This table collects calculated Young's modulus, formation energy, bulk modulus and effective hole mass for 12 crystals that contain gallium. All values come from PBE calculations carried out in VASP 6.6.1.

```json
[
  {"crystal": "Li3Al2GaO6 (C2/m)", "Young's modulus (GPa)": 218, "formation energy (eV/atom)": -2.47, "bulk modulus (GPa)": 136.02, "hole mass (mₑ)": 1.4},
  {"crystal": "GaCuSeS (Cc)", "Young's modulus (GPa)": 83, "formation energy (eV/atom)": -0.52, "bulk modulus (GPa)": 66.89, "hole mass (mₑ)": 0.2},
  {"crystal": "ScAlGa2N4 (P3m1)", "Young's modulus (GPa)": 194, "formation energy (eV/atom)": -0.94, "bulk modulus (GPa)": 162.55, "hole mass (mₑ)": 0.6},
  {"crystal": "AlGa4P5 (Imm2)", "Young's modulus (GPa)": 124, "formation energy (eV/atom)": -0.46, "bulk modulus (GPa)": 77.89, "hole mass (mₑ)": 0.2},
  {"crystal": "Ga3AsP2 (Imm2)", "Young's modulus (GPa)": 116, "formation energy (eV/atom)": -0.39, "bulk modulus (GPa)": 71.08, "hole mass (mₑ)": 0.1},
  {"crystal": "Al2GaIn3N6 (C2/m)", "Young's modulus (GPa)": 281, "formation energy (eV/atom)": -0.13, "bulk modulus (GPa)": 192.65, "hole mass (mₑ)": 0.6},
  {"crystal": "ZnAlGaSe4 (I-4)", "Young's modulus (GPa)": 59, "formation energy (eV/atom)": -0.74, "bulk modulus (GPa)": 37.31, "hole mass (mₑ)": 0.4},
  {"crystal": "GaAlAs2 (P3m1)", "Young's modulus (GPa)": 98, "formation energy (eV/atom)": -0.41, "bulk modulus (GPa)": 64.25, "hole mass (mₑ)": 0.1},
  {"crystal": "YScAlGaN4 (P2/m)", "Young's modulus (GPa)": 279, "formation energy (eV/atom)": -1.00, "bulk modulus (GPa)": 162.18, "hole mass (mₑ)": 0.3},
  {"crystal": "Lu2GaInO6 (P-6m2)", "Young's modulus (GPa)": 174, "formation energy (eV/atom)": -2.67, "bulk modulus (GPa)": 158.37, "hole mass (mₑ)": 1.2},
  {"crystal": "AlGaH6 (Imma)", "Young's modulus (GPa)": 69, "formation energy (eV/atom)": 0.13, "bulk modulus (GPa)": 32.48, "hole mass (mₑ)": 0.5},
  {"crystal": "AlGaAg2Se4 (I-4)", "Young's modulus (GPa)": 48, "formation energy (eV/atom)": -0.54, "bulk modulus (GPa)": 51.59, "hole mass (mₑ)": 0.2}
]
```

As a rule, though not without exceptions, the crystals whose Young's modulus is higher also have the higher bulk modulus. Compared with AlGaAg2Se4, AlGaH6 has the higher Young's modulus (69 GPa against 48 GPa) and yet the lower bulk modulus (32.48 GPa against 51.59 GPa). Crystals that contain nitrogen, 3 in number, show a mean bulk modulus of 172.46 GPa, compared with 77.32 GPa for the rest. These calculations say nothing about whether each crystal can be prepared, and some of them exist only on paper.